# Exercise: band gaps across crystals of space group Cm that contain phosphorus

In this exercise we work with 11 crystals of space group Cm that contain phosphorus, whose band gaps were computed at the PBEsol level in GPAW 26.7.0. Structural relaxation was not part of these runs: it had been done before with r2SCAN. Unlike the other columns, the mean atomic mass comes from the chemical formula, not from the calculations.

| crystal | mean atomic mass (u) | band gap (eV) |
|---|---|---|
| TaNbAsP | 95 | 0.00 |
| In5As4P | 90 | 0.00 |
| Al2In4Sb3P3 | 81 | 0.00 |
| In2CdSnAsP3 | 79 | 0.20 |
| AlIn5As3P3 | 77 | 0.25 |
| Nb2AsP | 73 | 0.00 |
| Ga5As4P | 68 | 0.70 |
| Al5InAs5P | 55 | 1.15 |
| Al3SbAsP | 51 | 0.66 |
| Al5InAs3P3 | 47 | 1.38 |
| Al5As4P | 47 | 1.35 |

Next, set band gap against mean atomic mass. On the whole, the crystals with a larger band gap are those with a lower mean atomic mass. Against the tendency, In2CdSnAsP3 combines a larger band gap than Nb2AsP (0.20 eV against 0.00 eV) with a mean atomic mass that is higher (79 u against 73 u).